Memo on lattice parameter a, minimum direct gap and formation energy of crystals with the fluorite structure

The table below lists the lattice parameter a, minimum direct gap and formation energy of 7 crystals with the fluorite structure, which I calculated with PBE+D3 in CP2K 2026.2. Mean atomic mass is fixed by the formula, so it is not a result of these calculations.

```
crystal  a (Å)  mean atomic mass (u)  minimum direct gap (eV)  formation energy (eV/atom)
MgF2      4.98                    21                     6.89                       -3.41
ZnF2      5.06                    34                     4.05                       -2.17
CaF2      5.51                    26                     7.42                       -3.96
SrF2      5.84                    42                     6.90                       -3.96
BaF2      6.24                    58                     6.80                       -3.92
CaCl2     6.72                    37                     4.85                       -2.55
CaBr2     7.15                    67                     3.88                       -2.27
```

Of all entries, CaBr2 shows the largest lattice parameter a (7.15 Å), while MgF2 shows the smallest lattice parameter a (4.98 Å). Lattice parameter a and mean atomic mass broadly move together. Most crystals with a larger lattice parameter a also have a higher mean atomic mass. One exception is CaF2: its lattice parameter a is larger than that of ZnF2 (5.51 Å against 5.06 Å), yet its mean atomic mass is lower (26 u against 34 u). Taking only the 3 crystals that contain calcium, I get a mean lattice parameter a of 6.46 Å, compared with 5.53 Å for all other entries.